# Calculated density of states at the Fermi level and lattice parameter b of crystals of space group C2/m

For 10 crystals of space group C2/m, the density of states at the Fermi level and lattice parameter b were computed with PBEsol in the unnamed plane-wave code, and the results appear in the table. The average atomic mass came from the formula alone, not from the calculations.

```
crystal,mean atomic mass (u),DOS at the Fermi level (states/eV per atom),b (Å)
FeCo2Ni3,58.3,1.05,3.44
Co2Ni3Cu,59.6,0.82,3.46
Co3Se4,70.4,0.76,3.52
MgTi2Se2S2,48.9,0.62,3.45
Bi7Br3,170.3,0.50,4.98
Ti2MnSe2S2,53.2,0.49,3.42
EuZrC4,48.5,0.37,3.51
Ti2NiSe2S2,53.8,0.33,3.39
SrZrC4,37.8,0.27,3.56
LaZrC4,46.4,0.25,3.55
```

The highest density of states at the Fermi level belonged to FeCo2Ni3 (1.05 states/eV per atom), the lowest to LaZrC4 (0.25 states/eV per atom). Where the mean atomic mass was higher, the density of states at the Fermi level was usually higher too. The tendency did not hold for Bi7Br3 and FeCo2Ni3. Although Bi7Br3 had the higher mean atomic mass, 170.3 u against 58.3 u, its density of states at the Fermi level was lower (0.50 states/eV per atom against 1.05 states/eV per atom). For the 3 crystals that contain cobalt, the average density of states at the Fermi level was 0.88 states/eV per atom. The remaining crystals averaged 0.40 states/eV per atom.